Surface energy and mean nearest-neighbour distance of films that contain aluminium

Below you'll find surface energy and mean nearest-neighbour distance for 9 films that contain aluminium. These are calculated values. I used UPET with PET-OMat-S.

```
crystal	crystal structure	film	surface energy (J/m²)	mean nearest-neighbour distance (Å)
HfAlNi(10-10)	P-62m	17.7 Å	2.086	2.54
AlN(11-20)	P6_3/mmc	9.9 Å	2.009	1.89
Li3Al2GaO6(010)	C2/m	12.8 Å	1.853	1.93
AlGaNiRu(110)	P4mm	8.4 Å	1.600	2.51
Al3CoNiPt(110)	P4mm	6.1 Å	1.599	2.49
Al4CuIr(100)	I422	9.1 Å	1.410	2.50
Al2Ru(110)	antifluorite	6.1 Å	1.369	2.48
Y2Sc2AlPN4(010)	Imm2	6.8 Å	1.043	2.17
Al2InSb3(010)	Imm2	20.0 Å	0.518	2.72
```

I looked for a relation between mean nearest-neighbour distance and surface energy. In this table there isn't a clear one. Of all these crystals, HfAlNi(10-10) has the highest surface energy and Al2InSb3(010) the lowest. The values are 2.086 J/m² and 0.518 J/m².